Below are 16 point defects in crystals that contain titanium. For each one, unnamed-code calculations at the PBEsol level give the change in volume per atom, distance to the site's neighbours and density of states near the Fermi level shown.

```
crystal	crystal structure	defect	change in volume (%)	mean distance to neighbours (Å)	DOS within 0.4 eV of the Fermi level (states/eV per atom)
TiAlCu2	Heusler	Si-doped, cell of 32 atoms	-0.577	2.546	0.49
ZrTi3Si4	Pm	6.25% Al	0.790	2.643	0.40
TiBe3	R-3m	11.1% V	-1.058	2.717	0.53
TiTaC2	Pmmn	Hf-doped, cell of 32 atoms	1.364	2.229	0.30
Ba2TiRuO6	Fm-3m	Zr-doped, cell of 40 atoms	2.067	2.051	0.31
TiTaSi2	P-6m2	Hf-doped, cell of 36 atoms	0.615	2.827	0.50
HfTiCN	R-3m	25% B	1.396	2.285	0.36
TiAl	P4/mmm	Cd-doped, cell of 32 atoms	0.715	2.873	0.91
TiFe2Sn	Heusler	12.5% Co	0.294	2.584	0.46
Ti2GaC	P6_3/mmc	12.5% Si	3.412	2.302	0.43
Ti7C3N4	R3m	25% S	7.622	2.496	0.37
ZrTi4N5	R-3m	O-doped, cell of 40 atoms	0.214	2.197	0.39
TiSi	Cmmm	W-doped, cell of 32 atoms	0.050	2.722	0.60
TiPd3	P6_3/mmc	Hf-doped, cell of 48 atoms	0.629	2.769	0.47
TiMo2SiC4	P3m1	25% Ta	1.471	2.037	0.48
Ti2VPt	Heusler	Zn-doped, cell of 32 atoms	0.262	2.650	1.00
```

Sort the table by density of states near the Fermi level, and the distance to the site's neighbours mostly increases along with it. TiMo2SiC4 with 25% Ta and Ti7C3N4 with 25% S go against the tendency. The density of states near the Fermi level of TiMo2SiC4 with 25% Ta is higher (0.48 states/eV per atom, compared with 0.37 states/eV per atom), and still its distance to the site's neighbours is smaller: 2.037 Å compared with 2.496 Å.

Cd-doped TiAl has the largest distance to the site's neighbours in the table, 2.873 Å, and TiMo2SiC4 with 25% Ta has the smallest, 2.037 Å. If you average the distance to the site's neighbours over the 5 crystals that contain carbon, you get 2.270 Å. For the remaining crystals you get 2.598 Å.